**Calculated maximum shift of a host atom, maximum gap near the Fermi level and defect formation energy of point defects in crystals that contain aluminium**

Below are 8 point defects in crystals that contain aluminium. Their maximum shift of a host atom, maximum gap near the Fermi level and defect formation energy were computed at the PBEsol level with VASP.

```
crystal,crystal structure,defect,max. shift of a host atom (Å),max. gap near the Fermi level (eV),defect formation energy (eV)
Sr2TaAlO6,Fm-3m,"Sr-on-Al antisite, cell of 40 atoms",0.807,3.42,7.5
Al2CdS4,I-4,"Al vacancy (site 1 of 2), cell of 34 atoms",0.793,1.34,5.6
VAlSe4,I-4,"Se vacancy, cell of 29 atoms",0.704,0.39,2.4
Sc2AlInO6,R3,"H interstitial, cell of 41 atoms",0.298,3.36,2.1
AlGa5Sb6,P3m1,"Al interstitial, cell of 37 atoms",0.234,0.31,1.8
Al2AsP,P-4m2,"As-on-P antisite, cell of 32 atoms",0.064,1.13,0.3
Al2In3As4P,R3m,"P-on-As antisite (next to 4 In), cell of 30 atoms",0.069,0.48,-0.1
ScAl2InO6,R3,"Al-on-In antisite, cell of 40 atoms",0.222,3.70,-3.2
```

- Of all the crystals, the Sr-on-Al antisite in Sr2TaAlO6 has the highest defect formation energy, with 7.5 eV. At the other end stands the Al-on-In antisite in ScAl2InO6, with −3.2 eV.
- There is a general trend between the defect formation energy and the maximum shift of a host atom. It is not strict, but a higher defect formation energy mostly means a larger maximum shift of a host atom.
- An exception to the trend: the As-on-P antisite in Al2AsP has a higher defect formation energy than the Al-on-In antisite in ScAl2InO6 (0.3 eV against −3.2 eV), but a smaller maximum shift of a host atom (0.064 Å against 0.222 Å).
- Consider only the 3 crystals that contain indium. Their mean defect formation energy comes to −0.4 eV. The remaining crystals give a mean of 3.5 eV.

Every defect in this exercise is neutral. The defect energies are taken relative to the pure elements.